Here is a table of 8 crystals of three elements with their transverse speed of sound, elastic constant C44 and density, all calculated with PBE in SIESTA.

```
crystal                   transverse speed of sound (km/s)  C44 (GPa)  density (g/cm³)
Na3SbSe4 (I-43m)                                     1.437          8            3.825
NaHgP (P4/nmm)                                       1.529         11            6.255
BaSnS2 (R-3m)                                        2.375         36            4.483
KCoF3 (cubic perovskite)                             2.882         30            3.761
KNaH2 (P4/mmm)                                       3.084         14            1.392
NbCoRu2 (P4/mmm)                                     3.373        171           10.546
Li2SnN2 (P-3m1)                                      4.144         90            5.021
Sc3GaC (Pm-3m)                                       4.668         81            3.987
```

The elastic constant C44 is highest for NbCoRu2, with 171 GPa, and lowest for Na3SbSe4, with 8 GPa. Crystals with a higher transverse speed of sound tend to have a higher elastic constant C44 as well, though this is a tendency rather than a strict rule. An example that does not fit is KNaH2 against BaSnS2: 3.084 km/s against 2.375 km/s in transverse speed of sound, but 14 GPa against 36 GPa in elastic constant C44, so the elastic constant C44 of KNaH2 is lower. A similar case is Sc3GaC against NbCoRu2. The transverse speed of sound of Sc3GaC is higher (4.668 km/s versus 3.373 km/s), but its elastic constant C44 of 81 GPa is lower than the 171 GPa of NbCoRu2. Among the crystals, 3 contain sodium. Their average elastic constant C44 is 11 GPa, against 82 GPa for the rest of the table.

As is usual for PBE, the volumes here are probably slightly too large and the densities slightly too low.